# Computed mean nearest-neighbour distance and surface energy of films that contain platinum

The following mean nearest-neighbour distance and surface energy of 12 films that contain platinum were calculated with UPET at the PET-OMAD-S level.

| crystal | crystal structure | film | mean nearest-neighbour distance (Å) | surface energy (J/m²) |
|---|---|---|---|---|
| Na2PtO2(010) | Immm | 7.0 Å | 2.1275 | 0.687 |
| BaPtGe(001) | P2_13 | 13.7 Å | 2.6464 | 0.884 |
| In2Pt(110) | antifluorite | 9.0 Å | 2.7195 | 0.963 |
| SrPtAs(11-20) | P6_3/mmc | 8.4 Å | 2.6453 | 0.981 |
| PtIrSiGe(110) | Pmc2_1 | 9.3 Å | 2.4095 | 1.442 |
| AuPt3(001) | C2/c | 9.1 Å | 2.7383 | 1.467 |
| Cu3Pt(111) | Cu3Au type | 10.8 Å | 2.5645 | 1.628 |
| PdPtGe2(010) | Pmc2_1 | 6.2 Å | 2.4380 | 1.717 |
| Cu6Pt(100) | C2/m | 8.6 Å | 2.4793 | 1.757 |
| Co3Pd2PtO6(100) | C2/m | 4.9 Å | 1.8817 | 1.873 |
| Al3Pt2(10-10) | P-3m1 | 7.3 Å | 2.4723 | 2.041 |
| Pt2Mo(001) | Immm | 16.5 Å | 2.6956 | 2.412 |

AuPt3(001) has the largest mean nearest-neighbour distance in the table (2.7383 Å), and Co3Pd2PtO6(100) has the smallest mean nearest-neighbour distance (1.8817 Å). Knowing the surface energy of a crystal here says little about its mean nearest-neighbour distance.